Table of maximum atomic spin moment and density of states near the Fermi level for films with (001) faces

The maximum atomic spin moment and density of states near the Fermi level of 6 films with (001) faces were obtained from PBEsol calculations run in FLEUR MaX-R8.1, and the results are tabulated here. The geometries used here came from an earlier relaxation with LDA.

\begin{tabular}{lrrrr}
\hline
crystal & crystal structure & film & max. spin moment of an atom (μB) & DOS within 0.2 eV of the Fermi level (states/eV per atom) \\
\hline
GdN(001) & rock salt & 9.8 Å & 6.91 & 0.031 \\
MnSe(001) & – & 10 Å, Mn at the surface & 3.84 & 0.755 \\
MnZnSe2(001) & – & 10 Å, Zn at the surface & 3.83 & 0.387 \\
MnFeSe2(001) & – & 10 Å, Fe at the surface & 3.52 & 1.149 \\
CoNi2CuPt2(001) & – & 12 Å, Co at the surface & 1.79 & 1.281 \\
Ni2CuPt2Ir(001) & – & 12 Å, Ir at the surface & 0.42 & 1.445 \\
\hline
\end{tabular}

The largest maximum atomic spin moment in the table, 6.91 μB, was found for GdN(001). The smallest, 0.42 μB, was found for Ni2CuPt2Ir(001). Where the maximum atomic spin moment was larger, the density of states near the Fermi level was usually lower. One counterexample was MnSe(001), whose maximum atomic spin moment of 3.84 μB was larger than that of MnZnSe2(001), at 3.83 μB. Its density of states near the Fermi level, 0.755 states/eV per atom, was nevertheless higher than the 0.387 states/eV per atom found for MnZnSe2(001).